This table holds calculated values, not measured ones: the transverse speed of sound, longitudinal speed of sound, density and Poisson's ratio of 11 crystals that contain fluorine, obtained with PBE in CP2K.

```
crystal           structure  transverse speed of sound (km/s)  longitudinal speed of sound (km/s)  density (g/cm³)  Poisson's ratio
NaScF4                 R-3m                               3.0                               5.627            3.130             0.29
Cs2SrPbF6             Fm-3m                               2.0                               3.626            4.775             0.29
CsNaPb2F6                R3                               1.4                               2.933            5.363             0.35
CsInPb2F6                R3                               1.3                               2.411            5.592             0.31
KLuF4                  R-3m                               2.3                               4.226            4.978             0.28
K2MgZnF6              Fm-3m                               3.3                               5.845            3.368             0.27
NaInF4                 R-3m                               2.3                               4.502            4.350             0.32
LaLuF6                 P2/m                               2.3                               4.439            5.412             0.31
CsSrF3     cubic perovskite                               2.2                               4.028            4.024             0.27
RbKCd2F6              Fm-3m                               2.3                               4.429            4.213             0.32
BaPbF4                 R-3m                               2.0                               3.904            5.955             0.32
```

The density ranges from 3.130 g/cm³ for NaScF4 to 5.955 g/cm³ for BaPbF4. Crystals with a higher density mostly have a lower transverse speed of sound. The tendency does not hold for LaLuF6 and Cs2SrPbF6. The density of LaLuF6 is 5.412 g/cm³ and that of Cs2SrPbF6 is 4.775 g/cm³, but the transverse speed of sound of LaLuF6, 2.3 km/s, is higher than the 2.0 km/s of Cs2SrPbF6. I find almost the same density for CsNaPb2F6 and LaLuF6, 5.363 g/cm³ against 5.412 g/cm³, while the transverse speed of sound differs clearly: 1.4 km/s against 2.3 km/s.